The values of density, volume per atom and formation energy in this table are calculated, not measured. They come from PBEsol runs in GPAW 26.7.0 for 12 crystals of space group Amm2.

```
crystal      density (g/cm³)  volume per atom (Å³)  formation energy (eV/atom)
VCr3B3C                  6.4                   8.2                       -0.49
Al11Cd                   3.4                  16.8                        0.04
Si5SnC2                  3.7                  15.7                        0.36
Li4SiPbP4                3.5                  18.4                       -0.14
In2Cu3Ag                 9.4                  15.6                        0.04
WMo                     15.0                  15.5                        0.00
Ti5Ag3                   7.1                  16.4                       -0.01
Mg6SnAs                  3.2                  21.9                       -0.13
Mg5Ag3                   4.9                  18.9                       -0.14
Cs4Au4I3Br9              5.8                  34.8                       -1.00
Al5Ru                    4.4                  15.0                       -0.21
KLaHf2O6                 7.6                  13.8                       -3.30
```

Knowing the formation energy of a crystal in this table says little about its density. The highest formation energy here is 0.36 eV/atom, for Si5SnC2. The lowest is -3.30 eV/atom, for KLaHf2O6.